# Computed mean nearest-neighbour distance and net spin moment per atom of crystals that contain strontium

The table below lists 10 crystals that contain strontium with their mean nearest-neighbour distance and net spin moment per atom, all calculated with LAK in VASP 6.6.1.

```
crystal    structure  mean nearest-neighbour distance (Å)  net moment per atom (μB)
Sr2CuTeO6       I4/m                                2.082                     0.100
Sr2HfFeO6      Fm-3m                                2.094                     0.200
Sr2ZrFeO6      Fm-3m                                2.097                     0.200
Sr2LuFeO6      Fm-3m                                2.092                     0.300
Sr2YFeO6       Fm-3m                                2.098                     0.300
Sr2RuBiO6      Fm-3m                                2.196                     0.300
Sr2FeSnO6      Fm-3m                                2.127                     0.400
SrCaRu2O6      Fm-3m                                2.146                     0.412
BaSrRu2O6     P4/mmm                                2.171                     0.417
SrRu2PbO6     P4/mmm                                2.163                     0.417
```

There is a tendency for a larger net spin moment per atom to come with a larger mean nearest-neighbour distance, with some exceptions. One exception is SrCaRu2O6 compared with Sr2RuBiO6: SrCaRu2O6 has the larger net spin moment per atom of the two (0.412 μB against 0.300 μB), yet its mean nearest-neighbour distance is smaller (2.146 Å against 2.196 Å). Of all the crystals listed, Sr2RuBiO6 has the largest mean nearest-neighbour distance at 2.196 Å, while Sr2CuTeO6 has the smallest at 2.082 Å.